This table covers 11 crystals that contain antimony. The columns give degree of spin polarisation near the Fermi level, maximum atomic spin moment and density of states near the Fermi level, calculated with PBEsol in the unnamed plane-wave code. Unlike the other values, the mean atomic mass is fixed by the formula.

| crystal | mean atomic mass (u) | degree of spin polarisation (%) | max. spin moment of an atom (μB) | DOS within 0.2 eV of the Fermi level (states/eV per atom) |
|---|---|---|---|---|
| Gd4BiSbO4 (P4/mmm) | 102 | 8.6 | 6.8 | 0.15 |
| Mn3Ni2PtSb3 (P3m1) | 94 | 92.0 | 3.6 | 0.25 |
| MnPtSb (half-Heusler) | 124 | 84.0 | 3.8 | 0.27 |
| KCrSbO3 (Imm2) | 43 | 12.5 | 2.1 | 0.28 |
| LaCrSbO (P4/nmm) | 82 | 30.6 | 2.4 | 0.43 |
| MnPd2Sb (Heusler) | 97 | 15.4 | 3.9 | 0.43 |
| In2Co3Pd3Sb2 (Pmm2) | 97 | 31.4 | 1.1 | 0.77 |
| Co3Cu3Sb2 (P4mm) | 76 | 11.6 | 0.9 | 0.87 |
| Co3Au3Sb2 (P4mm) | 126 | 48.7 | 1.5 | 0.98 |
| Y2Mn2AlSb (Amm2) | 73 | 28.6 | 2.8 | 1.25 |
| TmZrSb (I4/mmm) | 127 | 76.1 | 1.3 | 3.89 |

A larger maximum atomic spin moment mostly goes with a lower density of states near the Fermi level. Y2Mn2AlSb and In2Co3Pd3Sb2 break the trend. The maximum atomic spin moment is larger for Y2Mn2AlSb (2.8 μB) than for In2Co3Pd3Sb2 (1.1 μB). The density of states near the Fermi level is higher for Y2Mn2AlSb (1.25 states/eV per atom) than for In2Co3Pd3Sb2 (0.77 states/eV per atom). Gd4BiSbO4 has the largest maximum atomic spin moment in the table, 6.8 μB. The smallest maximum atomic spin moment belongs to Co3Cu3Sb2, with 0.9 μB. Of the crystals in the table, 3 contain cobalt. Mean maximum atomic spin moment of this group: 1.2 μB. Mean maximum atomic spin moment of the others: 3.3 μB.